Listed below are 11 point defects in crystals that contain tin together with their change in volume per atom and distance to the site's neighbours. These values were obtained from calculations with PBE performed in GPAW.

```
crystal    crystal structure                      defect  change in volume (%)  mean distance to neighbours (Å)
SnPbSeS                 Pmm2  Sb-doped, cell of 32 atoms                   1.2                             3.09
LiScSn          half-Heusler  Pb-doped, cell of 24 atoms                   4.6                             3.00
Sn4Bi2Se7               C2/m                      25% Sb                   0.6                             2.99
Ge7Sn3                    Cm                    11.1% Sb                   0.8                             2.78
Si3Sn                    R3m                    8.33% Bi                   5.2                             2.73
Si3GeSn4                Pmm2                    16.7% As                   1.7                             2.64
Si6GeSn5                P3m1  Mg-doped, cell of 36 atoms                  -0.1                             2.64
Si6SnC                 P-42m                    16.7% In                   7.2                             2.59
Si2Ge3Sn                P3m1                     8.33% P                  -0.5                             2.49
Si3GeSn2                P3m1                       25% P                  -5.9                             2.39
Si4GeSnC4               P3m1   P-doped, cell of 30 atoms                   4.2                             2.27
```

Of the crystals in the table, Si6SnC with 16.7% In had the largest change in volume per atom, at 7.2 %, and Si3GeSn2 with 25% P the smallest, at -5.9 %. The values in the table gave no indication that the distance to the site's neighbours depended on the change in volume per atom in a systematic way.